Results for crystals of space group P-3m1: minimum direct gap and formation energy

This page gives calculated minimum direct gap and formation energy for 8 crystals of space group P-3m1. The calculations were done in the unnamed code at the HSE06 level.

\begin{tabular}{lrr}
\hline
crystal & minimum direct gap (eV) & formation energy (eV/atom) \\
\hline
MgPb2S3 & 1.382 & -0.847 \\
MgZn2N2 & 1.457 & -0.201 \\
CaCu2Se2 & 1.827 & -1.038 \\
MgZn2P2 & 2.049 & -0.470 \\
CaCu2Te2 & 2.182 & -0.826 \\
CaCu2S2 & 2.377 & -1.122 \\
Sr2MgS3 & 4.101 & -2.017 \\
Ca2SF2 & 4.792 & -3.344 \\
\hline
\end{tabular}

MgZn2N2 comes out with the highest formation energy, at −0.201 eV/atom, while Ca2SF2 has the lowest formation energy, at −3.344 eV/atom. There is a rough trend that the formation energy is lower where the minimum direct gap is larger. MgZn2P2 and MgPb2S3 go the other way. Although the minimum direct gap of MgZn2P2 (2.049 eV) is larger than that of MgPb2S3 (1.382 eV), the formation energy of MgZn2P2 (−0.470 eV/atom) is higher than that of MgPb2S3 (−0.847 eV/atom). Likewise, CaCu2Te2 has the larger minimum direct gap when set against CaCu2Se2 (2.182 eV and 1.827 eV), yet its formation energy is higher, with −0.826 eV/atom for CaCu2Te2 and −1.038 eV/atom for CaCu2Se2.